## A table of elastic constant C44, mean nearest-neighbour distance, elastic constant C12 and transverse speed of sound for crystals that contain tin

Here we have 9 crystals that contain tin, and for each one the table lists the elastic constant C44, mean nearest-neighbour distance, elastic constant C12 and transverse speed of sound, all calculated with MACE-MPA-0 in MACE.

```
crystal              C44 (GPa)  mean nearest-neighbour distance (Å)  C12 (GPa)  transverse speed of sound (km/s)
CoNiSn2 (P-3m1)             73                                 2.59      105.0                              2.18
Zr3Ge4Sn (P-43m)             4                                 2.66       51.3                              0.89
Si6SnC (R3m)                30                                 2.15       46.8                              2.95
Nb6ZnSn (Pm-3)              52                                 2.67       73.0                              2.56
MgSnN2 (P3m1)               50                                 2.07       98.3                              3.30
Pd5Sn (R32)                 30                                 2.82      139.0                              1.82
Si6SnPb (R3m)               22                                 2.46       53.8                              2.36
Li2CdSi2Sn (R3m)            20                                 2.63       30.0                              2.37
Ti3Co3Si2Sn (P-62m)         95                                 2.40      101.6                              3.25
```

On the whole, elastic constant C44 and elastic constant C12 go up together, in the sense that crystals whose elastic constant C44 is higher mostly have a higher elastic constant C12. Not every pair fits. With 52 GPa, Nb6ZnSn has a higher elastic constant C44 than Pd5Sn (30 GPa), and still its elastic constant C12 of 73.0 GPa is lower than that of Pd5Sn, 139.0 GPa. If we take just the 4 crystals that contain silicon, their elastic constant C12 averages 58.0 GPa, against 93.3 GPa for the other crystals.